Calculations with PBE in GPAW gave the densities of states near the Fermi level shown here. The set covers 13 crystals that contain indium. The crystal structures were relaxed beforehand with PBEsol. Mean atomic mass is a property of the formula, not an output of the calculations.

| crystal | structure | mean atomic mass (u) | DOS within 0.2 eV of the Fermi level (states/eV per atom) |
|---|---|---|---|
| In2WB2 | Imm2 | 87.0 | 0.32 |
| In2O | Pn-3m | 81.9 | 0.49 |
| In3Ni2 | P-3m1 | 92.4 | 0.33 |
| AlInSbN | P3m1 | 69.4 | 0.23 |
| In3Au2Sn | R3m | 142.9 | 0.36 |
| In2SbP | P4/mmm | 95.6 | 0.57 |
| In2Sb2As3P | Pmm2 | 91.1 | 0.27 |
| In2Ni3Ag3Sb2 | Pmm2 | 97.3 | 0.39 |
| Sc3InB | Pm-3m | 52.1 | 0.94 |
| GaInSbN | Pmm2 | 80.1 | 0.28 |
| In4C3N | Pm-3m | 63.7 | 0.54 |
| ZnIn2 | I4/mcm | 98.3 | 0.40 |
| SrMnIn2 | P4/nmm | 93.0 | 0.81 |

Sorting by density of states near the Fermi level does not sort the mean atomic mass in any clear way. The density of states near the Fermi level spans from 0.23 states/eV per atom for AlInSbN to 0.94 states/eV per atom for Sc3InB.